For 8 crystals of four elements, the maximum atomic spin moment and volume per atom given in the table were obtained from PBE calculations performed with VASP 6.6.1.

| crystal | structure | max. spin moment of an atom (μB) | volume per atom (Å³) |
|---|---|---|---|
| MnGaNi3Si | Pmma | 2.75 | 11.75 |
| Cd3CoSe3S | Amm2 | 2.34 | 26.61 |
| Sr2RuSnO6 | P4/mbm | 1.39 | 13.08 |
| MgAl5FeNi3 | P3m1 | 1.28 | 14.45 |
| LaTaVO6 | P312 | 0.98 | 13.60 |
| Mg2Fe5GeC2 | P4/mbm | 0.90 | 10.72 |
| Hf3VFe2Si6 | Immm | 0.59 | 14.50 |
| LuZn2Ni4Cu5 | P4/mbm | 0.00 | 13.18 |

The data do not reveal a clear dependence of the volume per atom on the maximum atomic spin moment. The maximum atomic spin moment is largest for MnGaNi3Si (2.75 μB) and smallest for LuZn2Ni4Cu5 (0.00 μB). Volumes calculated with PBE are usually slightly larger than measured, so the resulting densities are slightly too low.